We calculated the density of states near the Fermi level and work function for 13 films that contain sulfur and collected the results in the table below. The method was PBEsol, and the program was VASP.

| crystal | crystal structure | film | DOS within 0.2 eV of the Fermi level (states/eV per atom) | work function (eV) |
|---|---|---|---|---|
| YS(001) | – | 11 Å, Y at the surface | 0.509 | 2.5 |
| ScS(110) | rock salt | 14.6 Å | 0.568 | 3.1 |
| LuS(110) | rock salt | 9.4 Å | 0.691 | 3.2 |
| Ti3SeS2(010) | Cm | 9.8 Å | 0.805 | 3.7 |
| ZrS(10-10) | – | 12 Å, S at the surface | 0.538 | 3.8 |
| Ni3TeS2(001) | – | 14 Å, Te at the surface | 0.703 | 4.1 |
| TaTe3S(110) | – | 9 Å, S at the surface | 0.468 | 4.3 |
| Cu4BiAs3S4(001) | – | 11 Å, Bi at the surface | 0.385 | 4.3 |
| NaSnS2(11-20) | R-3m | 3.8 Å | 0.657 | 4.3 |
| CuAsS(001) | – | 11 Å, As at the surface | 0.421 | 4.9 |
| MnCoS2(10-10) | P-3m1 | 11.3 Å | 0.629 | 5.1 |
| TlCu2S2(101) | I4/mmm | 3.6 Å | 0.315 | 5.2 |
| AgS(010) | C2/c | 4.2 Å | 0.771 | 5.4 |

The highest density of states near the Fermi level in the table belonged to Ti3SeS2(010), with 0.805 states/eV per atom, and the lowest to TlCu2S2(101), with 0.315 states/eV per atom. We looked for a trend between the density of states near the Fermi level and the work function and did not find one in this table. We split the table into two groups. The 3 crystals that contain copper had a mean density of states near the Fermi level of 0.374 states/eV per atom, and the rest had a mean of 0.634 states/eV per atom.